# Selected crystals of two elements and their calculated formation energy, density and volume per atom

This table gives calculated values of the formation energy, density and volume per atom for 15 crystals of two elements. The calculations used HSE06 and were carried out in the unnamed plane-wave code. Unlike the other quantities, the mean atomic mass is determined by the formula alone and was not calculated.

| crystal | formation energy (eV/atom) | density (g/cm³) | volume per atom (Å³) | mean atomic mass (u) |
|---|---|---|---|---|
| Nb2W (I4/mmm) | -0.02 | 12.0 | 17.02 | 123.2 |
| ZrPb2 (Cmcm) | -0.14 | 11.2 | 25.07 | 168.5 |
| Al2Os (Pnma) | -0.55 | 9.7 | 13.87 | 81.4 |
| MoN (P6_3mc) | -0.40 | 9.3 | 9.83 | 55.0 |
| PdGe (Pnma) | -0.57 | 9.3 | 16.00 | 89.5 |
| AuSn4 (Ccce) | -0.01 | 8.8 | 25.30 | 134.4 |
| NbCr2 (cubic Laves) | 0.69 | 8.1 | 13.51 | 65.6 |
| V3Mo (P4/mmm) | -0.06 | 7.6 | 13.58 | 62.2 |
| VCu (CsCl type) | 0.35 | 7.5 | 12.69 | 57.2 |
| Zr3N (P6_322) | -1.03 | 6.6 | 18.14 | 71.9 |
| AlFe (CsCl type) | 0.28 | 6.0 | 11.42 | 41.4 |
| NbO2 (I4_1/amd) | -2.55 | 5.9 | 11.64 | 41.6 |
| Al5Ag (Pmmm) | 0.02 | 4.1 | 16.57 | 40.5 |
| Ti4Al3 (P6/mmm) | -0.38 | 4.0 | 16.07 | 38.9 |
| CaO2 (C2/c) | -1.98 | 3.2 | 12.39 | 24.0 |

The highest density in the table belongs to Nb2W, with 12.0 g/cm³. The lowest density is that of CaO2, with 3.2 g/cm³. In general, the density tends to be higher where the mean atomic mass is higher. Zr3N and MoN do not follow the tendency. The mean atomic mass is 71.9 u for Zr3N and 55.0 u for MoN, so higher for Zr3N, while the density of Zr3N (6.6 g/cm³) is lower than that of MoN (9.3 g/cm³). The volume per atom of Zr3N is 18.14 Å³, whereas that of MoN is 9.83 Å³. Because density is the mean atomic mass divided by this volume, the more spacious arrangement of Zr3N makes it the less dense crystal even though its atoms are heavier. Another exception concerns AuSn4, whose mean atomic mass of 134.4 u is higher than the 81.4 u of Al2Os, while its density of 8.8 g/cm³ is nonetheless lower than the 9.7 g/cm³ of Al2Os. That AuSn4 is less dense than Al2Os while having the heavier atoms is explained by the space they occupy: 25.30 Å³ per atom in AuSn4 and 13.87 Å³ in Al2Os. Density depends only on mean atomic mass and volume per atom, and here the volume prevails.